This section collects the longitudinal speed of sound, entropy at 298 K and mean nearest-neighbour distance of 15 crystals that contain selenium. Every value was obtained from PET-OMAD-S calculations carried out in UPET 0.3.1.

\begin{tabular}{lrrr}
\hline
crystal & longitudinal speed of sound (km/s) & entropy at 298 K (J/(K·mol of atoms)) & mean nearest-neighbour distance (Å) \\
\hline
Be4Se3S (P-43m) & 6.22 & 20.3 & 2.16 \\
Li4SeS (P4/mmm) & 5.63 & 22.9 & 2.49 \\
Na8SeS3 (Pm-3m) & 4.86 & 33.9 & 2.84 \\
NiSe2 (Pa-3) & 4.79 & 33.6 & 2.41 \\
PdAsSe (P2\_13) & 4.43 & 34.7 & 2.47 \\
K2Li2SeS (Imma) & 4.38 & 32.1 & 2.76 \\
Na8Se3S (Pm-3m) & 4.30 & 36.5 & 2.88 \\
GaInCu2Se4 (I-4) & 4.05 & 38.8 & 2.42 \\
K4SeS (P4/mmm) & 3.81 & 42.2 & 3.22 \\
BaSe (rock salt) & 3.62 & 46.7 & 3.28 \\
Cd3TeSe2 (P-3m1) & 3.62 & 47.9 & 2.85 \\
Ga2CdSe4 (I-4) & 3.41 & 38.4 & 2.45 \\
SnPb2Se3 (P-3m1) & 3.16 & 51.8 & 3.01 \\
SiSe2 (Cc) & 3.13 & 34.1 & 2.29 \\
LiTlSe2 (I-42d) & 2.83 & 39.3 & 2.56 \\
\hline
\end{tabular}

On the whole, the longitudinal speed of sound runs against the entropy at 298 K, with crystals of higher entropy at 298 K mostly showing a lower longitudinal speed of sound. A counterexample is provided by K4SeS, whose entropy at 298 K of 42.2 J/(K·mol of atoms) is higher than the 34.1 J/(K·mol of atoms) of SiSe2, while its longitudinal speed of sound of 3.81 km/s is higher than that of SiSe2, which is 3.13 km/s. Although the entropy at 298 K of Na8SeS3 (33.9 J/(K·mol of atoms)) is close to that of SiSe2 (34.1 J/(K·mol of atoms)), the longitudinal speed of sound is 4.86 km/s for the one and 3.13 km/s for the other. The two ends of the range in longitudinal speed of sound are marked by Be4Se3S, with 6.22 km/s, and by LiTlSe2, with 2.83 km/s.